# Data for crystals that contain sulfur: calculated density, band gap and volume per atom

The following data cover 20 crystals that contain sulfur. For each, the table gives the density, band gap and volume per atom, calculated with PBE+D3(BJ) in SIESTA.

| crystal | density (g/cm³) | band gap (eV) | volume per atom (Å³) |
|---|---|---|---|
| Hg6Te4SeS (C222) | 7.74 | 0.0 | 32.64 |
| Cd7HgTe2S6 (P3m1) | 5.51 | 0.0 | 27.01 |
| Hg4Te3S (I-42m) | 7.99 | 0.0 | 31.60 |
| MgHgS10 (C2/m) | 3.45 | 0.3 | 21.90 |
| Cd6Te3Se2S (Cm) | 5.50 | 0.5 | 31.35 |
| In2HgS4 (spinel) | 5.64 | 0.6 | 23.47 |
| Cd6Te4SeS (C222) | 5.60 | 0.7 | 32.03 |
| AgGaS2 (R3m) | 5.26 | 0.7 | 19.07 |
| MgCdTeS (P3m1) | 4.25 | 0.7 | 28.93 |
| Ga4Se3S (Cm) | 4.78 | 0.9 | 23.79 |
| Al2GaIn3Se4S2 (Cm) | 4.56 | 1.0 | 25.76 |
| Zn5Hg3S8 (Pm) | 5.74 | 1.0 | 21.45 |
| Al2SeS (P3m1) | 2.96 | 1.3 | 23.11 |
| Zn3HgS4 (P-4m2) | 5.11 | 1.3 | 21.34 |
| ZnCd3S4 (Cm) | 4.62 | 1.5 | 23.83 |
| CdZnS2 (R3m) | 4.45 | 1.5 | 22.55 |
| Al2CS (P3m1) | 2.64 | 1.6 | 15.40 |
| ZnCdP2S6 (C2) | 3.47 | 2.0 | 20.67 |
| MgZnCdS3 (Cmc2_1) | 3.65 | 2.1 | 22.63 |
| Li4SO (P4/mmm) | 1.87 | 2.7 | 11.25 |

Broadly, the band gap moves against the volume per atom: a larger volume per atom mostly goes with a smaller band gap. One exception is ZnCd3S4. Its volume per atom is larger than that of AgGaS2 (23.83 Å³ against 19.07 Å³), yet its band gap is larger (1.5 eV against 0.7 eV).

Of the crystals listed, Hg6Te4SeS has the largest volume per atom, at 32.64 Å³, and Li4SO has the smallest volume per atom, at 11.25 Å³. Of the crystals listed, 6 contain tellurium. Their mean volume per atom is 30.59 Å³, while that of the others is 21.16 Å³.